# Calculated band gaps for crystals that contain aluminium

The band gaps in the following table were computed in GPAW with revPBE, for 8 crystals that contain aluminium. These values were computed on structures that had already been relaxed with PBEsol. The mean atomic mass column does not come from the calculations but from the chemical formula.

| crystal | structure | band gap (eV) | mean atomic mass (u) |
|---|---|---|---|
| AlGe2Sn | Pmm2 | 0.000 | 72.7 |
| Al4Pt | I4/m | 0.000 | 60.6 |
| ScAl2InN4 | Pm | 2.329 | 33.7 |
| Al3Ga4InSb8 | P1 | 0.258 | 90.5 |
| ZrAl2PbO6 | P4/mmm | 1.863 | 44.8 |
| MgZrAl2O6 | P4/mmm | 2.012 | 26.5 |
| AlInSbN | Pmm2 | 0.000 | 69.4 |
| La2MnAlO6 | C2/m | 0.000 | 45.6 |

With mean atomic masses of 44.8 u and 45.6 u, ZrAl2PbO6 and La2MnAlO6 hardly differ in this respect. In band gap, though, they are clearly apart: 1.863 eV for ZrAl2PbO6 and 0.000 eV for La2MnAlO6. On the whole, the band gap tends to be smaller where the mean atomic mass is higher. Compare Al3Ga4InSb8 and Al4Pt: the mean atomic mass is higher for Al3Ga4InSb8 (90.5 u, against 60.6 u), but the band gap is larger (0.258 eV, against 0.000 eV).

Band gaps calculated with revPBE are usually smaller than measured ones.